## The minimum optical phonon frequency, mean nearest-neighbour distance and elastic constant C33 of crystals that contain hafnium as calculated

The table below lists 8 crystals that contain hafnium together with their minimum optical phonon frequency, mean nearest-neighbour distance and elastic constant C33, all of which were calculated with MACE-MPA-0 in MACE.

| crystal | structure | min. optical phonon at Γ (cm⁻¹) | mean nearest-neighbour distance (Å) | C33 (GPa) |
|---|---|---|---|---|
| HfNiGe5 | P4/mmm | -71.93 | 2.5961 | 131.26 |
| Hf2ZnSi | P4/mmm | 62.23 | 2.8409 | 145.82 |
| ZrHfGeSnO8 | I-4 | 60.06 | 1.9471 | 288.00 |
| HfRu2PbO6 | P4/mmm | -222.10 | 2.1067 | 290.06 |
| HfTaPb2O6 | P4/mmm | -64.28 | 2.2208 | 294.63 |
| LuHf2TaO8 | I-4 | 83.63 | 2.0103 | 310.31 |
| Hf2TaC3 | I4/mmm | 129.36 | 2.2638 | 665.49 |
| HfTaNb2C4 | P4/mmm | 126.52 | 2.2641 | 666.38 |

Crystals with a higher minimum optical phonon frequency tend to have a higher elastic constant C33 as well, although this is a tendency rather than a strict rule. Compare Hf2ZnSi with HfRu2PbO6: Hf2ZnSi has the higher minimum optical phonon frequency, 62.23 cm⁻¹ against -222.10 cm⁻¹, while its elastic constant C33 of 145.82 GPa is lower than the 290.06 GPa of HfRu2PbO6.

Where a frequency in the table is negative, it should be read as an imaginary frequency. Such a mode tells us that the structure, as given here, is not stable.